Here the calculated minimum direct gaps are shown for 12 crystals of four elements. The values come from r2SCAN calculations carried out in VASP. The crystal structures used here were relaxed beforehand with PBEsol. The mean atomic mass is taken from the formula of each crystal and does not come from the calculations. Not every crystal considered here is necessarily one that can be made, and calculations like these do not settle the question. Some exist only on paper.

| crystal | structure | minimum direct gap (eV) | mean atomic mass (u) |
|---|---|---|---|
| Cd6Sn2TeSe7 | Pm | 0.575 | 99.5 |
| Mg3Hg2SeS4 | R3m | 0.591 | 68.1 |
| AlPbS2F | P4/mmm | 1.141 | 63.5 |
| PtSn3Se2S6 | C2 | 1.160 | 75.1 |
| Al3Ga2As4P | I-4m2 | 1.592 | 55.1 |
| NbInSn2O6 | P4/mmm | 1.660 | 54.1 |
| Cs2Pt3Se2S2 | Fmm2 | 1.758 | 119.2 |
| Sc2GaIn2N5 | R3m | 1.921 | 45.9 |
| La2Si3N4O3 | P-42_1m | 3.756 | 38.8 |
| SrZr2PbO6 | Pmm2 | 3.878 | 57.3 |
| LuAl2InO6 | Cm | 3.991 | 44.0 |
| KAl2TlCl8 | Cmmm | 4.537 | 48.4 |

The two ends of the minimum direct gap column are KAl2TlCl8, whose value of 4.537 eV is the largest, and Cd6Sn2TeSe7, whose value of 0.575 eV is the smallest. The minimum direct gap mostly runs against the mean atomic mass, so that a higher mean atomic mass tends to come with a smaller minimum direct gap. AlPbS2F and Cs2Pt3Se2S2 are one counterexample. The mean atomic mass of Cs2Pt3Se2S2 (119.2 u) is higher than that of AlPbS2F (63.5 u), but the minimum direct gap of Cs2Pt3Se2S2 (1.758 eV) is larger than that of AlPbS2F (1.141 eV). The 4 crystals that contain selenium have a mean minimum direct gap of 1.021 eV, against 2.809 eV for the rest.